### Band gap, electron affinity and ionisation energy in a set of sheets that contain sulfur

The band gap, electron affinity and ionisation energy shown here for 15 sheets that contain sulfur were obtained by calculation, with r2SCAN+D3(BJ) as the method and VASP 6.6.1 as the program. The structures used here were not relaxed with the same method. They had been relaxed earlier with PBE+D3(BJ).

```
crystal,form,band gap (eV),electron affinity (eV),ionisation energy (eV)
Al2SeS,single layer,2.4,3.92,6.313
Sb4Te4SeS,single layer,0.9,4.11,5.024
Sb4Se3S3,2 layers,1.1,4.21,5.348
GeS2,4 layers,1.6,4.31,5.908
Bi2S2O,2 layers,0.8,4.32,5.136
LaBiS2O,2 layers,0.8,4.44,5.289
Sb2Te2S,2 layers,0.5,4.45,4.920
Sb4Te3S3,single layer,0.8,4.50,5.342
InS,4 layers,1.5,4.63,6.117
Bi4Se3S3,2 layers,0.8,5.13,5.969
Bi2S3,"turned 180°, S over S",1.3,5.21,6.496
SnSeS,single layer,1.2,5.21,6.439
Sn3Se2S4,2 layers,1.2,5.22,6.402
SnS2,5 layers,1.7,5.23,6.894
In2S3,3 layers,1.0,6.02,7.012
```

There is a tendency here: where the ionisation energy is higher, the band gap is mostly larger as well. One exception is In2S3 compared with GeS2. Although the ionisation energy of In2S3 is higher, at 7.012 eV against 5.908 eV, its band gap of 1.0 eV is smaller than the 1.6 eV of GeS2. The largest band gap in the table belongs to Al2SeS, at 2.4 eV, and the smallest to Sb2Te2S, at 0.5 eV.